# Calculated longitudinal speed of sound and volume per atom for crystals that contain ruthenium

The table lists longitudinal speed of sound and volume per atom for 9 crystals that contain ruthenium, calculated with PET-MAD-S 1.6 in UPET. The mean atomic mass requires no calculation, only the formula.

| crystal | longitudinal speed of sound (km/s) | mean atomic mass (u) | volume per atom (Å³) |
|---|---|---|---|
| TiTaRu2 (Heusler) | 4.897 | 107.74 | 15.26 |
| Ru3Mo3P2 (Pm) | 6.312 | 81.63 | 14.26 |
| PtRu9 (P-6m2) | 5.818 | 110.47 | 13.70 |
| Al2RhRu (Heusler) | 6.502 | 64.49 | 13.27 |
| Al2CoRu (P4/mmm) | 7.284 | 53.49 | 12.40 |
| Al2CoRu (Heusler) | 7.156 | 53.49 | 12.33 |
| Ti2RuWO8 (Cm) | 6.571 | 42.39 | 12.13 |
| ZrHfTiRuN4 (Pm) | 6.792 | 59.33 | 10.69 |
| TiCrRu2O8 (P2/m) | 8.297 | 35.83 | 10.10 |

In most cases a crystal with a higher longitudinal speed of sound has a lower mean atomic mass. Compared with Ti2RuWO8, Al2CoRu (P4/mmm) has the higher longitudinal speed of sound (7.284 km/s against 6.571 km/s), yet its mean atomic mass of 53.49 u is higher than the 42.39 u of Ti2RuWO8. The longitudinal speed of sound ranges from 4.897 km/s for TiTaRu2 to 8.297 km/s for TiCrRu2O8.